## Calculated band gap, volume per atom and effective hole mass for crystals of space group I-4m2 that contain phosphorus

We calculated the band gap, volume per atom and effective hole mass of 8 crystals of space group I-4m2 that contain phosphorus with PBE, using VASP, and the results are collected in the table.

| crystal | band gap (eV) | volume per atom (Å³) | hole mass (mₑ) |
|---|---|---|---|
| Na5SrCaP3 | 0.7 | 26.0 | 0.848 |
| Ga2In3P5 | 0.7 | 24.1 | 0.142 |
| Ga3In2P5 | 0.9 | 23.0 | 0.167 |
| Al5As4P | 1.5 | 23.0 | 0.251 |
| Ga5As3P2 | 0.7 | 22.5 | 0.109 |
| Ga5AsP4 | 1.2 | 21.4 | 0.187 |
| AlGa4P5 | 1.6 | 20.9 | 0.230 |
| Al4GaP5 | 1.6 | 20.9 | 0.319 |

If we compare the volume per atom with the band gap, the one generally rises as the other falls, though not in every case. One exception is Ga3In2P5 compared with Ga5As3P2. Although the volume per atom of Ga3In2P5 is larger, at 23.0 Å³ against 22.5 Å³, its band gap of 0.9 eV is larger than the 0.7 eV of Ga5As3P2.

As a rule, band gaps from PBE fall below the measured ones. Volumes calculated with PBE tend to be slightly larger than measured ones, which makes the densities slightly too low.